Calculations with PBEsol in FLEUR MaX-R8.1 were carried out for 12 crystals of three elements, and the resulting maximum atomic spin moments are tabulated below. Relaxation of the crystal structures had been carried out with PBE in advance. Values of the mean atomic mass derive from the formula rather than from the calculations.

| crystal | max. spin moment of an atom (μB) | mean atomic mass (u) |
|---|---|---|
| TiCrN2 (P6_3/mmc) | 1.669 | 32.0 |
| FeNi2Cu (P2/m) | 2.763 | 59.2 |
| CoNi4Cu (Cm) | 1.808 | 59.5 |
| Mn2Ni3Cu3 (P-4m2) | 3.543 | 59.6 |
| Fe5CoRh4 (P4/m) | 3.185 | 75.0 |
| Mn2Ni3Ag3 (P-4m2) | 3.866 | 76.2 |
| Mn4Sb3As (P-6m2) | 3.199 | 82.5 |
| Mn2BiCl (P-6m2) | 4.128 | 88.6 |
| InNi2Re (Heusler) | 0.889 | 104.6 |
| Mn2Ni3Au3 (P-4m2) | 3.838 | 109.6 |
| Fe2Co3Au3 (P-4m2) | 2.982 | 109.9 |
| Ta2CoMo (Heusler) | 0.960 | 129.2 |

The maximum atomic spin moment and the mean atomic mass do not appear to be related in any clear way here. For Mn2Ni3Cu3 3.543 μB, Mn2Ni3Ag3 3.866 μB, Mn2Ni3Au3 3.838 μB, differing only in one element taken down a group, no consistent direction of the maximum atomic spin moment is found.